Calculated ionisation energy, mean nearest-neighbour distance and surface energy across films with (11-20) faces

We compute the ionisation energy, mean nearest-neighbour distance and surface energy of 13 films with (11-20) faces with PBEsol, using VASP 6.6.1, and collect the results in the table.

```
crystal           crystal structure    film  ionisation energy (eV)  mean nearest-neighbour distance (Å)  surface energy (J/m²)
SrBi2O6(11-20)                P-31m  11.2 Å                    6.97                               2.1208                  1.004
AlGaIn2O6(11-20)                R-3   7.9 Å                    6.54                               1.9267                  1.037
ScAlO3(11-20)                   R3c   5.1 Å                    6.48                               1.8833                  1.517
ZnHgSeS(11-20)                  R3m   6.1 Å                    5.66                               2.3580                  0.336
Ga2AsP(11-20)                  P3m1   5.9 Å                    5.46                               2.3562                  0.719
AlIn4As5(11-20)                 R3m   4.2 Å                    5.23                               2.5356                  0.476
YCoO3(11-20)                   R-3c  10.7 Å                    5.19                               1.9376                  1.326
In2SbAs(11-20)                  R3m   8.9 Å                    4.75                               2.6753                  0.441
MgO2(11-20)                    R-3m   7.9 Å                    4.51                               1.6578                  1.528
BaS(11-20)                NiAs type   6.6 Å                    3.87                               3.0198                  0.701
YAlN2(11-20)                   P3m1   3.5 Å                    3.77                               1.8903                  1.004
CaCuP(11-20)               P6_3/mmc   8.0 Å                    3.67                               2.4343                  1.230
SrZrO2(11-20)                   R3m   5.5 Å                    2.73                               2.0702                  0.523
```

At 1.528 J/m², the surface energy of MgO2(11-20) exceeds that of every other crystal here, and at 0.336 J/m², the surface energy of ZnHgSeS(11-20) falls below all the rest. A higher surface energy tends to go with a smaller mean nearest-neighbour distance in this set. An exception is BaS(11-20), whose surface energy of 0.701 J/m² is higher than that of ZnHgSeS(11-20) (0.336 J/m²), while its mean nearest-neighbour distance, 3.0198 Å, is larger than that of ZnHgSeS(11-20), 2.3580 Å. The 3 crystals that contain arsenic have a mean surface energy of 0.545 J/m², the others one of 1.021 J/m².